Listed below are 7 crystals that contain oxygen together with their maximum lasting d-shell moment and maximum instantaneous d-shell moment, as obtained from calculations with PBEsol+DMFT in w2dynamics 1.1.5 on the bands of Quantum ESPRESSO 7.5. The underlying structures are those obtained from an earlier relaxation with r2SCAN. DMFT describes the paramagnet at 600 K. Unlike the other columns, the mean atomic mass is derived from the formula alone and not from the calculations.

| crystal | structure | max. lasting moment of a d shell (μB) | max. instantaneous moment of a d shell (μB) | mean atomic mass (u) |
|---|---|---|---|---|
| TaRuPb2O6 | P4/mmm | 0.539 | 1.347 | 79.24 |
| Ba2HfNbO6 | Fm-3m | 0.390 | 1.479 | 64.21 |
| Co4CuPt3O8 | R-3m | 0.003 | 1.048 | 63.28 |
| Sr2PdO3 | Immm | 0.024 | 0.819 | 54.94 |
| BaPd4O8 | R-3m | 1.427 | 1.575 | 53.15 |
| HfVO4 | P-42_1m | 0.947 | 1.534 | 48.90 |
| Ba2SrFe3O9 | P-3m1 | 3.823 | 3.977 | 44.92 |

The largest maximum instantaneous d-shell moment in the table belongs to Ba2SrFe3O9 (3.977 μB), whereas the smallest maximum instantaneous d-shell moment is found for Sr2PdO3 (0.819 μB). The maximum instantaneous d-shell moment and the maximum lasting d-shell moment show a broad tendency to go together. Crystals with a larger maximum instantaneous d-shell moment mostly also have a larger maximum lasting d-shell moment. A counterexample is provided by Ba2HfNbO6 and TaRuPb2O6. The former has the larger maximum instantaneous d-shell moment, 1.479 μB as opposed to 1.347 μB, but the smaller maximum lasting d-shell moment, 0.390 μB as opposed to 0.539 μB. Separating out the 3 crystals that contain barium gives a mean maximum instantaneous d-shell moment of 2.344 μB for this subset and 1.187 μB for the others.